Results for films with (110) faces: band gap, ionisation energy and electron affinity

The table below lists the band gap, ionisation energy and electron affinity of 9 films with (110) faces, all of which I calculated with HSE06@PBE in GPAW 26.7.0. The atomic positions and cell shapes come from a relaxation that I had done before with PBEsol.

```
crystal      crystal structure                     film  band gap (eV)  ionisation energy (eV)  electron affinity (eV)
RbCl(110)            CsCl type                   11.0 Å          5.535                    6.49                     1.0
ZnS(110)           zinc blende                   17.1 Å          3.529                    6.86                     3.3
TlI(110)                     –  15 Å, Tl at the surface          2.034                    5.74                     3.7
GaAs(110)          zinc blende                   18.1 Å          1.442                    5.24                     3.8
CdS(110)           zinc blende                    6.2 Å          2.683                    6.51                     3.8
CdGeP2(110)              I-42d                    4.0 Å          1.922                    6.05                     4.1
BAs(110)           zinc blende                   16.9 Å          1.034                    5.40                     4.4
BPC2(110)               P222_1                   14.3 Å          0.905                    5.29                     4.4
HfSnS4(110)               Imma                   10.3 Å          1.983                    6.83                     4.9
```

Of all the crystals in the table, ZnS(110) has the highest ionisation energy (6.86 eV) and GaAs(110) the lowest (5.24 eV). In general I found that a higher ionisation energy goes together with a larger band gap, but not in every case. An example that breaks the pattern is HfSnS4(110) compared with RbCl(110). Its ionisation energy (6.83 eV) is higher than that of RbCl(110) (6.49 eV), and still its band gap (1.983 eV) is smaller than the 5.535 eV of RbCl(110). Although the ionisation energy of RbCl(110) (6.49 eV) hardly differs from that of CdS(110) (6.51 eV), the band gap is 5.535 eV in one case and 2.683 eV in the other. The 3 crystals that contain sulfur have a mean ionisation energy of 6.73 eV, while the others have a mean of 5.70 eV.